Each of the 6 sulfur vacancies in the table was calculated with PBE+D3(BJ) in Quantum ESPRESSO 7.5, and the columns give the resulting maximum shift of a host atom, gap between filled and empty levels, outward shift of the neighbours and defect formation energy.

| crystal | crystal structure | defect | max. shift of a host atom (Å) | gap between filled and empty levels (eV) | mean outward shift of neighbours (Å) | defect formation energy (eV) |
|---|---|---|---|---|---|---|
| Al4TeSe2S | P3m1 | S vacancy, cell of 31 atoms | 0.210 | 0.34 | -0.2 | 4.11 |
| In2SeS | R3m | S vacancy, cell of 27 atoms | 0.305 | 0.64 | -0.3 | 2.56 |
| GaInS2 | R3m | S vacancy (next to 3 In), cell of 27 atoms | 0.310 | 1.13 | -0.3 | 1.90 |
| BiSCl | Pnma | S vacancy, cell of 23 atoms | 0.492 | 1.55 | -0.2 | 1.74 |
| SnSeS | P3m1 | S vacancy (site 2 of 4), cell of 35 atoms | 0.630 | 0.39 | 0.1 | 1.41 |
| SnS2 | CdI2 type | S vacancy, −1.2% biaxial strain in the (0001) plane, cell of 26 atoms | 0.712 | 0.50 | 0.0 | 2.04 |

In this table, maximum shift of a host atom and outward shift of the neighbours tend to rise together. The S vacancy in GaInS2 has a larger maximum shift of a host atom than the S vacancy in Al4TeSe2S (0.310 Å against 0.210 Å), yet its outward shift of the neighbours is smaller: -0.3 Å against -0.2 Å.

Neutral defects are assumed throughout, and atoms are exchanged with the pure elements in computing their energies.